For 6 crystals of space group Cm, the minimum direct gaps were calculated with PBE+D3(BJ) in GPAW with local orbitals and collected in the table below. The mean atomic mass listed for each crystal followed from its formula and was not computed.

```
crystal     mean atomic mass (u)  minimum direct gap (eV)
AlInS3                      47.6                      1.9
AlInSe3                     75.7                      1.3
AlGaIn2Se6                  80.0                      1.2
Sn5Se7S3                    82.8                      0.7
Ga3Te2Se                    90.6                      0.8
Bi4Sb2Te9                  148.5                      0.2
```

AlInS3 showed the largest minimum direct gap in the table (1.9 eV), while the smallest minimum direct gap, 0.2 eV, was found for Bi4Sb2Te9. Crystals with a higher mean atomic mass tended to have a smaller minimum direct gap.

The tendency did not hold for Ga3Te2Se and Sn5Se7S3. With a higher mean atomic mass (90.6 u against 82.8 u), Ga3Te2Se nevertheless had the larger minimum direct gap of the two (0.8 eV against 0.7 eV). The 3 crystals that contain indium had a mean minimum direct gap of 1.5 eV, the others a mean of 0.6 eV.